**Table of Grüneisen parameter, linear thermal expansion coefficient at 300 K and elastic constant C44 for crystals of space group R-3m**

Calculated Grüneisen parameter, linear thermal expansion coefficient at 300 K and elastic constant C44 for 9 crystals of space group R-3m. Method: PBEsol. Code: VASP 6.6.1.

```
crystal	Grüneisen parameter at 300 K	linear thermal expansion at 300 K (×10⁻⁶/K)	C44 (GPa)
Y2ScGaN4	2.2	10.67	85
SnPbTe2	2.0	18.62	48
YTlTe2	1.6	17.97	31
K3Cu3P2	1.5	28.41	17
CoPdO2	1.4	6.20	62
NaScSe2	1.4	17.92	27
Bi4Te3	1.3	13.23	35
CaHgO2	0.9	8.95	4
CuInS2	0.3	2.90	3
```

- Elastic constant C44 runs from 3 GPa for CuInS2 up to 85 GPa for Y2ScGaN4.
- Grüneisen parameter and elastic constant C44 tend to rise together here. There are exceptions.
- One case that does not fit: K3Cu3P2 against Bi4Te3. The Grüneisen parameter of K3Cu3P2 is larger (1.5 against 1.3). Its elastic constant C44 is lower (17 GPa against 35 GPa).
- Another exception: YTlTe2 against CoPdO2. The Grüneisen parameter of YTlTe2 is larger, 1.6 against 1.4. Its elastic constant C44 is still lower, 31 GPa against 62 GPa.